### Crystals that contain iodine: Poisson's ratio and shear modulus

For 10 crystals that contain iodine we have calculated the Poisson's ratio and shear modulus with PBEsol, using Quantum ESPRESSO 7.5, and the results are collected in the following table.

```
crystal,Poisson's ratio,shear modulus (GPa)
Li4HI3 (Pm-3m),0.2179,16
Li4ICl3 (Pm-3m),0.2347,19
InI (Cmcm),0.2751,11
MgAlSe2I (P2/m),0.2842,17
KNaI2 (P4/mmm),0.2850,7
K3LiI4 (Pm-3m),0.2866,7
In2IBr (C2/m),0.2945,10
CsI (rock salt),0.3052,4
CsPbI3 (cubic perovskite),0.3097,7
Cs2AgBiI4Br2 (I4/mmm),0.3332,9
```

The Poisson's ratio spans a range from 0.2179 for Li4HI3 up to 0.3332 for Cs2AgBiI4Br2. A higher shear modulus mostly goes together with a lower Poisson's ratio in this table, although some crystals depart from this. Compare In2IBr with KNaI2. The shear modulus is 10 GPa for In2IBr and 7 GPa for KNaI2, so that of In2IBr is higher. Even so, the Poisson's ratio of In2IBr, 0.2945, is higher than that of KNaI2, 0.2850. Among the 3 crystals that contain lithium, the mean Poisson's ratio is 0.2464. The remaining crystals have a mean of 0.2981.